The table below lists the Fermi velocity, density of states near the Fermi level and mean nearest-neighbour distance of 8 crystals of two elements, all calculated with optB86b-vdW in VASP 6.6.1.

<table>
<tr><th>crystal</th><th>structure</th><th>mean Fermi velocity (×10⁵ m/s)</th><th>DOS within 0.2 eV of the Fermi level (states/eV per atom)</th><th>mean nearest-neighbour distance (Å)</th></tr>
<tr><td>TiNb</td><td>Cmmm</td><td>3.655</td><td>1.69</td><td>2.814</td></tr>
<tr><td>CoRu2</td><td>Fmmm</td><td>3.345</td><td>1.63</td><td>2.528</td></tr>
<tr><td>FePt3</td><td>Cu3Au type</td><td>3.063</td><td>1.19</td><td>2.748</td></tr>
<tr><td>GaGe</td><td>zinc blende</td><td>7.437</td><td>0.59</td><td>2.485</td></tr>
<tr><td>MgPd</td><td>CsCl type</td><td>7.970</td><td>0.45</td><td>2.734</td></tr>
<tr><td>LiPt</td><td>CsCl type</td><td>10.009</td><td>0.35</td><td>2.540</td></tr>
<tr><td>CoSi2</td><td>fluorite</td><td>7.456</td><td>0.35</td><td>2.314</td></tr>
<tr><td>MnAu2</td><td>I4/mmm</td><td>7.752</td><td>0.33</td><td>2.756</td></tr>
</table>

Crystals with a higher Fermi velocity mostly had a lower density of states near the Fermi level. The tendency did not hold for TiNb and FePt3. Although the Fermi velocity of TiNb was higher (3.655 ×10⁵ m/s, compared with 3.063 ×10⁵ m/s), its density of states near the Fermi level came out higher (1.69 states/eV per atom, compared with 1.19 states/eV per atom). In this set, the Fermi velocity was highest for LiPt, with 10.009 ×10⁵ m/s, and lowest for FePt3, with 3.063 ×10⁵ m/s.